**Calculated electron affinity and surface energy of films that contain oxygen**

Here 11 films that contain oxygen are compared by their electron affinity and surface energy, each value calculated with r2SCAN as implemented in VASP.

```
crystal          crystal structure    film  electron affinity (eV)  surface energy (J/m²)
Y2O3(010)                     Pccn  12.1 Å                   1.549                  0.664
Na2LiRh3O6(010)               C2/m  14.1 Å                   3.444                  2.021
ThSeO(100)                  P4/nmm   6.0 Å                   2.588                  1.192
MgSb2O6(100)              P4_2/mnm   7.1 Å                   6.227                  1.510
Li2GeO3(100)                Cmc2_1  14.5 Å                   2.012                  0.672
TiSiO4(100)                   C2/m  13.3 Å                   4.207                  1.081
Al2O3(100)                    C2/m  22.9 Å                   1.855                  0.806
TiO2(001)                 I4_1/amd   4.8 Å                   4.192                  1.303
HfTiO4(001)                   C2/m  19.4 Å                   3.417                  0.680
Ba2Sr2P2O(100)              I4/mmm  12.1 Å                   2.124                  0.847
ScAlO3(11-20)                  R-3   7.5 Å                   2.630                  1.688
```

Reading down the column, Na2LiRh3O6(010) has the highest surface energy, 2.021 J/m², and Y2O3(010) the lowest, 0.664 J/m². Next, set surface energy against electron affinity. On the whole, the crystals with a higher surface energy are those with a larger electron affinity. ScAlO3(11-20) runs against this trend. Its surface energy is higher than that of TiSiO4(100) (1.688 J/m² against 1.081 J/m²), yet its electron affinity is smaller (2.630 eV against 4.207 eV). Another exception appears with Na2LiRh3O6(010) and MgSb2O6(100): Na2LiRh3O6(010) has the higher surface energy (2.021 J/m² against 1.510 J/m²), yet its electron affinity is smaller than that of MgSb2O6(100) (3.444 eV against 6.227 eV).